### Sheets that contain oxygen and their calculated mean nearest-neighbour distance, band gap and electron affinity

In this exercise we examine 11 sheets that contain oxygen. The table reports their mean nearest-neighbour distance, band gap and electron affinity, each calculated with PBE+D3(BJ) as implemented in GPAW 26.7.0.

| crystal | form | mean nearest-neighbour distance (Å) | band gap (eV) | electron affinity (eV) |
|---|---|---|---|---|
| SbPO4 | 2 layers | 1.6340 | 4.1 | 2.41 |
| V2WMoO10 | 2 layers | 1.7212 | 0.2 | 5.67 |
| Si2CO2 | 2 layers | 1.7257 | 2.7 | 4.52 |
| ZnWO4 | 2 layers | 1.8550 | 3.4 | 4.20 |
| AlOF | 2 layers | 1.8581 | 5.6 | 2.31 |
| PtO2 | turned 180°, O over a deeper O | 2.0423 | 1.5 | 5.42 |
| WO2 | 2 layers | 2.0464 | 1.2 | 4.94 |
| SnO | 5 layers | 2.2362 | 0.2 | 4.02 |
| BiClO | 2 layers | 2.5706 | 2.7 | 4.79 |
| YIO | single layer | 2.6114 | 3.5 | 2.71 |
| BiIO | 3 layers | 2.6904 | 1.6 | 4.73 |

The electron affinity is largest for V2WMoO10, which reaches 5.67 eV, and smallest for AlOF, which has 2.31 eV. A larger electron affinity is generally accompanied by a smaller band gap in this table. The tendency does not hold in every case. Compare BiClO and SnO: the former has the larger electron affinity (4.79 eV against 4.02 eV), but its band gap is larger (2.7 eV against 0.2 eV).